For 12 crystals that contain zirconium, we calculated the formation energy and volume per atom with r2SCAN, using VASP. The results are collected in the table below. Unlike the other columns, the mean atomic mass is simply worked out from the formula.

\begin{tabular}{lrrr}
\hline
crystal & formation energy (eV/atom) & mean atomic mass (u) & volume per atom (Å³) \\
\hline
ZrAl5C6 (C2/m) & 0.232 & 24.85 & 10.3 \\
ZrTi2N3 (C2/m) & -1.932 & 38.16 & 10.4 \\
ZrTiW2N4 (I-4m2) & -0.889 & 70.35 & 10.5 \\
ZrHf3O8 (Cmmm) & -3.820 & 62.89 & 10.7 \\
ZrTa2C3 (C2/c) & -0.866 & 81.53 & 11.7 \\
Zr3Hf3Al6C10 (P3m1) & -0.777 & 49.60 & 12.0 \\
SrZr2PbO6 (I-42m) & -3.192 & 57.33 & 14.1 \\
Ba3ZrNb2O9 (Cmmm) & -3.320 & 55.53 & 14.1 \\
ZrCr2 (P6\_3/mmc) & 0.201 & 65.07 & 14.9 \\
ZrHf2TaSi8 (C222) & -0.473 & 71.15 & 15.7 \\
ZrHfS (Imm2) & -1.211 & 100.59 & 19.8 \\
ZrHfTi2Se8 (C222) & -1.238 & 83.10 & 25.0 \\
\hline
\end{tabular}

The largest volume per atom belongs to ZrHfTi2Se8, at 25.0 Å³. The smallest belongs to ZrAl5C6, at 10.3 Å³. As a rule, the volume per atom tends to be larger where the mean atomic mass is higher. Against the tendency, the volume per atom of ZrTiW2N4 is smaller than that of Ba3ZrNb2O9 (10.5 Å³ against 14.1 Å³), even though ZrTiW2N4 has the higher mean atomic mass (70.35 u against 55.53 u). The tendency also fails for ZrTa2C3 and ZrCr2. Although the mean atomic mass of ZrTa2C3 (81.53 u) is higher than that of ZrCr2 (65.07 u), the volume per atom of ZrTa2C3 (11.7 Å³) is smaller than that of ZrCr2 (14.9 Å³). Although the mean atomic mass of ZrTa2C3 (81.53 u) is close to that of ZrHfTi2Se8 (83.10 u), their volume per atom differs clearly, 11.7 Å³ for ZrTa2C3 and 25.0 Å³ for ZrHfTi2Se8. The mean volume per atom is 16.6 Å³ among the 5 crystals that contain hafnium and 12.3 Å³ among all others.

Keep in mind that a calculation like this cannot tell whether each of these crystals can be made, and some are known only on paper.